The following table collects the calculated mean nearest-neighbour distance and density of 11 crystals of space group Imm2. The calculations were carried out in CP2K 2026.2 at the optB88-vdW level. Mean atomic masses are included for reference. They are fixed by the formula and are not calculated quantities.

```
crystal	mean nearest-neighbour distance (Å)	density (g/cm³)	mean atomic mass (u)
Ta3Nb2Si4C	2.469	8.9	85
W2TeSe3	2.596	8.8	122
WMo3Se8	2.562	7.1	92
Nb2AsP	2.585	7.0	73
W3MoS8	2.421	6.8	75
Cd5Hg2Te6Se	2.825	6.0	129
Si2GeSnO8	1.819	5.4	31
LiIn2BiSeS	2.621	5.2	93
AlGa4Sb3As2	2.568	4.9	82
GaIn2P3	2.461	4.4	65
Si3Sn2	2.484	4.1	64
```

- The mean nearest-neighbour distance and the mean atomic mass tend to rise together across the table.
- An exception is Nb2AsP compared with Ta3Nb2Si4C. Although Nb2AsP has the larger mean nearest-neighbour distance, 2.585 Å against 2.469 Å, its mean atomic mass of 73 u is lower than the 85 u of Ta3Nb2Si4C.
- With almost equal mean nearest-neighbour distance, at 2.596 Å for W2TeSe3 and 2.585 Å for Nb2AsP, the two crystals differ distinctly in mean atomic mass, at 122 u and 73 u respectively.
- Of all crystals listed, Cd5Hg2Te6Se has the largest mean nearest-neighbour distance (2.825 Å) and Si2GeSnO8 the smallest (1.819 Å).